Calculated Debye temperature, elastic constant C11, bulk modulus and elastic constant C13 for crystals that contain platinum

Here we look at 10 crystals that contain platinum. Their Debye temperature, elastic constant C11, bulk modulus and elastic constant C13 were calculated with PBEsol, using VASP 6.6.1, and are given in the table.

| crystal | elastic Debye temperature (K) | C11 (GPa) | bulk modulus (GPa) | C13 (GPa) |
|---|---|---|---|---|
| PtRhIr2 (I4/mmm) | 410 | 536 | 341.4 | 251.4 |
| AlCuPt2 (I-4m2) | 249 | 249 | 214.2 | 182.2 |
| Al5Ni4Pt (P4/mmm) | 434 | 221 | 178.7 | 162.3 |
| Pt3Ru5 (P-6m2) | 355 | 557 | 318.8 | 205.4 |
| AgPt (NiAs type) | 267 | 345 | 197.8 | 124.3 |
| Al2CuPt (P-6m2) | 329 | 190 | 147.4 | 115.1 |
| SrPdPtAs2 (P4/nmm) | 238 | 146 | 111.3 | 95.1 |
| Ti2NiPtGe2 (R3m) | 387 | 265 | 163.2 | 105.3 |
| PdPt (P4/mmm) | 279 | 370 | 249.2 | 215.8 |
| Na2Pt (P6_3/mmc) | 156 | 60 | 33.6 | 12.7 |

The bulk modulus ranges from 33.6 GPa for Na2Pt up to 341.4 GPa for PtRhIr2. Most of the time, the crystals whose elastic constant C13 is higher are also the ones whose bulk modulus is higher. Al5Ni4Pt and AgPt depart from this pattern. The elastic constant C13 is higher for Al5Ni4Pt (162.3 GPa) than for AgPt (124.3 GPa), yet the bulk modulus of Al5Ni4Pt, at 178.7 GPa, is lower than the 197.8 GPa found for AgPt.